Calculated values of the volume per atom and formation energy follow for 10 crystals that contain aluminium. The method is LDA, and the program is the unnamed code.

| crystal | volume per atom (Å³) | formation energy (eV/atom) |
|---|---|---|
| AlN (P4_2/mnm) | 10.630 | -1.665 |
| AlAuO2 (P4/mmm) | 11.941 | -1.293 |
| Al3InN4 (Pmmm) | 9.240 | -1.029 |
| Al2B4PN5 (P3m1) | 8.241 | -1.002 |
| Ga3AlN4 (Amm2) | 11.334 | -0.942 |
| CrAlWN3 (R32) | 8.714 | -0.876 |
| Al3InP2N2 (R3m) | 15.691 | -0.584 |
| NaAlTe2 (Amm2) | 27.075 | -0.458 |
| GaAlSb2 (Cm) | 28.049 | -0.126 |
| AlB5As6 (P-6m2) | 18.946 | 0.644 |

- Crystals with a higher formation energy mostly have a larger volume per atom as well.
- Compare CrAlWN3 with AlAuO2: the formation energy is -0.876 eV/atom and -1.293 eV/atom, so CrAlWN3 has the higher formation energy. The volume per atom of CrAlWN3 (8.714 Å³) is nevertheless smaller than that of AlAuO2 (11.941 Å³).
- The same deviation also occurs for Al2B4PN5 and AlN. With -1.002 eV/atom, Al2B4PN5 has the higher formation energy of the two (AlN: -1.665 eV/atom), yet its volume per atom of 8.241 Å³ is smaller than the 10.630 Å³ of AlN.
- Averaged over the 6 crystals that contain nitrogen, the volume per atom is 10.642 Å³. Averaged over the others, it is 21.503 Å³.

LDA usually gives volumes slightly smaller than measured ones, and so densities slightly too high.